**Calculated effective electron mass, effective hole mass and density for crystals that contain silver**

The table lists 7 crystals that contain silver together with their effective electron mass, effective hole mass and density. All values were calculated with PBEsol in GPAW.

```
crystal     structure  electron mass (mₑ)  hole mass (mₑ)  density (g/cm³)
ScAgO2       P6_3/mmc               0.587             1.4              5.7
Ag3PO3            R3c               0.536             0.6              7.2
LiAgP2Se6          C2               0.509             0.4              4.8
ScAgSe2         P-3m1               0.397             0.2              6.2
Cs2LiAgCl4       P4mm               0.386             1.6              3.7
Rb2AgBiCl6      Fm-3m               0.367             0.4              3.9
Al2CuAgS4         I-4               0.203             0.7              3.8
```

The density is highest for Ag3PO3 (7.2 g/cm³) and lowest for Cs2LiAgCl4 (3.7 g/cm³). For most crystals here, the density and the effective electron mass change in the same direction. A higher density usually comes with a larger effective electron mass. Ag3PO3 and ScAgO2 go against this tendency. Ag3PO3 has the higher density of the two (7.2 g/cm³ and 5.7 g/cm³), but its effective electron mass of 0.536 mₑ is smaller than that of ScAgO2, which is 0.587 mₑ.